Crystals that contain rubidium and their calculated minimum direct gaps

Below are calculated values of the minimum direct gaps for 7 crystals that contain rubidium, obtained with r2SCAN+D3(BJ) in GPAW 26.7.0. Each structure was first relaxed with r2SCAN, and these calculations started from the result. The column of mean atomic masses is derived from the formulas, not from the calculations.

| crystal | minimum direct gap (eV) | mean atomic mass (u) |
|---|---|---|
| Rb2AgSbCl6 (Fm-3m) | 2.66 | 61.33 |
| RbSe3Cl (R3m) | 1.28 | 71.57 |
| RbCdHCO3 (P-6m2) | 1.60 | 36.98 |
| RbClO3 (R3m) | 5.67 | 33.78 |
| Rb2S (antifluorite) | 2.72 | 67.67 |
| RbAgO (I4/mmm) | 1.87 | 69.78 |
| RbN3 (R-3m) | 4.74 | 31.87 |

- On the whole, crystals with a higher mean atomic mass tend to have a smaller minimum direct gap, although the trend is not without exceptions.
- Rb2S and RbCdHCO3 go against this tendency: with a mean atomic mass of 67.67 u, Rb2S exceeds RbCdHCO3 (36.98 u) in this respect, yet its minimum direct gap, 2.72 eV, is larger than that of RbCdHCO3, 1.60 eV.
- Of all the crystals listed, RbClO3 has the largest minimum direct gap (5.67 eV) and RbSe3Cl the smallest (1.28 eV).